### Computed density of states near the Fermi level and Fermi velocity for crystals of space group R-3m

We ran PBEsol+SOC in VASP on 6 crystals of space group R-3m. What came out is the density of states near the Fermi level and Fermi velocity you see in the table. The structures weren't relaxed with the same method. That was done beforehand with PBEsol. The mean atomic mass is here for reference. It's fixed by the formula, not computed.

```
crystal  DOS within 0.2 eV of the Fermi level (states/eV per atom)  mean atomic mass (u)  mean Fermi velocity (×10⁵ m/s)
TiTaC2                                                         0.3                  63.2                             6.7
InAu                                                           0.4                 155.9                            12.1
TiVC2                                                          0.4                  30.7                             4.2
ZrNbSi2                                                        0.5                  60.1                             3.8
ZrTaSi2                                                        0.6                  82.1                             4.2
ZrMoSi2                                                        0.6                  60.8                             3.5
```

The Fermi velocity runs from 3.5 ×10⁵ m/s for ZrMoSi2 up to 12.1 ×10⁵ m/s for InAu. The density of states near the Fermi level and the Fermi velocity mostly pull in opposite directions. The crystals with the higher density of states near the Fermi level tend to have the lower Fermi velocity.

The trend isn't perfect. Compare ZrTaSi2 with ZrNbSi2. Density of states near the Fermi level: 0.6 states/eV per atom and 0.5 states/eV per atom. Fermi velocity: 4.2 ×10⁵ m/s and 3.8 ×10⁵ m/s. So ZrTaSi2 has the higher density of states near the Fermi level, but its Fermi velocity is higher. Mean Fermi velocity: 3.8 ×10⁵ m/s for the 3 crystals that contain zirconium, 7.7 ×10⁵ m/s for the others.